Each row is one of 9 crystals of space group P2/m. The columns give the density, minimum direct gap and effective electron mass. These are calculated values (PBEsol, Quantum ESPRESSO 7.5).

<table>
<tr><th>crystal</th><th>density (g/cm³)</th><th>minimum direct gap (eV)</th><th>electron mass (mₑ)</th></tr>
<tr><td>Y6ScInN8</td><td>6.11</td><td>0.4</td><td>0.2</td></tr>
<tr><td>Sc5InN6</td><td>5.15</td><td>0.5</td><td>0.3</td></tr>
<tr><td>Cd4SiGeO8</td><td>7.20</td><td>0.8</td><td>0.2</td></tr>
<tr><td>Li4LaNbN4</td><td>4.72</td><td>0.9</td><td>0.5</td></tr>
<tr><td>Zn2GaAgO4</td><td>6.88</td><td>0.9</td><td>0.4</td></tr>
<tr><td>TiSi3O8</td><td>4.25</td><td>1.2</td><td>1.1</td></tr>
<tr><td>La4S3O3</td><td>5.49</td><td>1.2</td><td>0.7</td></tr>
<tr><td>Sc2AlInN4</td><td>5.51</td><td>1.5</td><td>0.5</td></tr>
<tr><td>NaLi2F3</td><td>2.68</td><td>7.4</td><td>0.7</td></tr>
</table>

As a rule, a larger effective electron mass comes with a lower density. There may be exceptions. The trend is not strict. For La4S3O3 the effective electron mass is 0.7 mₑ, for Li4LaNbN4 it is 0.5 mₑ. So La4S3O3 has the larger effective electron mass. But the density of La4S3O3 (5.49 g/cm³) is higher than that of Li4LaNbN4 (4.72 g/cm³).